### Surface energy relative to the bulk and H2 and minimum direct gap for a set of films that contain silicon

This table covers 6 films that contain silicon. The columns give surface energy relative to the bulk and H2 and minimum direct gap, calculated with PBE using Quantum ESPRESSO 7.5.

| crystal | crystal structure | film | surface energy against bulk and H2 (J/m²) | minimum direct gap (eV) |
|---|---|---|---|---|
| SiC(110) | zinc blende | 12.4 Å, H-capped | -0.1 | 1.83 |
| Si3Ge(001) | Cmcm | 7.8 Å, H-capped | 0.1 | 1.25 |
| Si3GeSn2(11-20) | P3m1 | 8.4 Å, H-capped | 0.2 | 1.13 |
| SiSn(010) | Imm2 | 7.4 Å, H-capped | 0.2 | 0.98 |
| SiGe5(100) | I-4m2 | 6.1 Å, H-capped | 0.3 | 1.43 |
| SiGeSn2(110) | C2/m | 6.1 Å, H-capped | 0.4 | 1.66 |

No clear pattern links the surface energy relative to the bulk and H2 to the minimum direct gap in this set. The mean surface energy relative to the bulk and H2 is 0.3 J/m² among the 3 crystals that contain tin. It is 0.1 J/m² among the others. For the surface energy relative to the bulk and H2, SiC(110) marks the low end of the table and SiGeSn2(110) the high end.